The data set covers 13 crystals of two elements. Their formation energy, volume per atom and density are computed values, from SevenNet-0 calculations run in SevenNet.

| crystal | structure | formation energy (eV/atom) | volume per atom (Å³) | density (g/cm³) |
|---|---|---|---|---|
| SnF2 | P4_12_12 | -2.2593 | 19.301 | 4.49 |
| SrO2 | Cmcm | -1.8809 | 18.124 | 3.65 |
| ZrS | NiAs type | -1.4552 | 17.928 | 5.71 |
| CaZn5 | P6/mmm | -0.2411 | 17.883 | 5.68 |
| CuAu2 | I4/mcm | 0.0071 | 16.320 | 15.52 |
| SiO2 | C2/c | -2.8430 | 15.756 | 2.11 |
| MoSi | P2_13 | -0.5579 | 14.629 | 7.04 |
| FeMo2 | Fmmm | -0.0580 | 14.267 | 9.61 |
| Ga3Ni2 | P-3m1 | -0.4033 | 14.112 | 7.69 |
| In2O3 | Pbca | -1.5850 | 13.060 | 7.06 |
| NiSi | P2_13 | -0.4523 | 11.481 | 6.28 |
| FeNi | Imma | -0.0377 | 11.316 | 8.40 |
| Ni2Si | P6_3/mmc | -0.5087 | 10.939 | 7.36 |

As a rule, though not without exception, a higher density is accompanied by a higher formation energy in this set. In2O3 and CaZn5 go against this tendency. The density of In2O3 is higher (7.06 g/cm³ compared with 5.68 g/cm³), but its formation energy, at -1.5850 eV/atom, is lower than the -0.2411 eV/atom of CaZn5.